Calculations with r2SCAN, carried out in the unnamed plane-wave code, give the band gap, density and volume per atom of the 10 crystals that contain gallium listed below. Unlike the other columns, the mean atomic mass is not calculated but follows directly from the formula.

| crystal | band gap (eV) | density (g/cm³) | mean atomic mass (u) | volume per atom (Å³) |
|---|---|---|---|---|
| CaGaN (P4/nmm) | 0.000 | 4.321 | 41 | 15.86 |
| GaIn2BSb4 (Pm) | 0.000 | 5.709 | 100 | 28.98 |
| Ga3InSb4 (P3m1) | 0.000 | 5.532 | 101 | 30.43 |
| ZnGa2PbO6 (P-6m2) | 0.000 | 7.062 | 51 | 11.95 |
| GaBSbAs (P3m1) | 0.000 | 5.552 | 69 | 20.73 |
| GaInN2 (P4/nmm) | 1.181 | 7.914 | 53 | 11.15 |
| Ga3In3SbAs5 (Cm) | 0.238 | 5.469 | 87 | 26.57 |
| AlGaIn2N4 (I-4) | 1.345 | 6.098 | 48 | 13.01 |
| Ga4SbAs3 (Amm2) | 0.152 | 5.357 | 78 | 24.23 |
| Ca3Ga8 (Immm) | 0.000 | 4.821 | 62 | 21.23 |

On the whole, a larger volume per atom goes with a higher mean atomic mass in this table. CaGaN and GaInN2 run against this tendency: the volume per atom of CaGaN is larger (15.86 Å³ against 11.15 Å³), yet its mean atomic mass is lower (41 u against 53 u). Averaged over the 5 crystals that contain antimony, the volume per atom is 26.19 Å³. For the remaining crystals the mean is 14.64 Å³. Ga3InSb4 has the largest volume per atom in the table, 30.43 Å³, and GaInN2 the smallest volume per atom, 11.15 Å³.